**Summary of volume per atom, bulk modulus and formation energy in crystals that contain carbon**

Below are 7 crystals that contain carbon with their volume per atom, bulk modulus and formation energy, all computed at the PET-OMat-S level using UPET 0.3.1.

\begin{tabular}{lrrr}
\hline
crystal & volume per atom (Å³) & bulk modulus (GPa) & formation energy (eV/atom) \\
\hline
GeSnPb6C4 (C2) & 24.365 & 56 & 1.172 \\
ZrV2C (Cmcm) & 12.941 & 192 & -0.332 \\
Hf2Ta3C5 (R-3m) & 11.702 & 276 & -0.810 \\
TiSi4C5 (P3m1) & 11.058 & 191 & -0.178 \\
Fe4C (Pm-3m) & 10.644 & 200 & 0.099 \\
ErScC4 (Pmmm) & 9.929 & 171 & 0.079 \\
Ti6VC2N5 (R3m) & 9.657 & 265 & -1.425 \\
\hline
\end{tabular}

In this set, the bulk modulus is highest for Hf2Ta3C5 (276 GPa) and lowest for GeSnPb6C4 (56 GPa). Crystals with a higher formation energy tend to have a lower bulk modulus. Compare Fe4C and TiSi4C5: Fe4C has the higher formation energy, 0.099 eV/atom against -0.178 eV/atom, yet its bulk modulus of 200 GPa is higher than the 191 GPa found for TiSi4C5.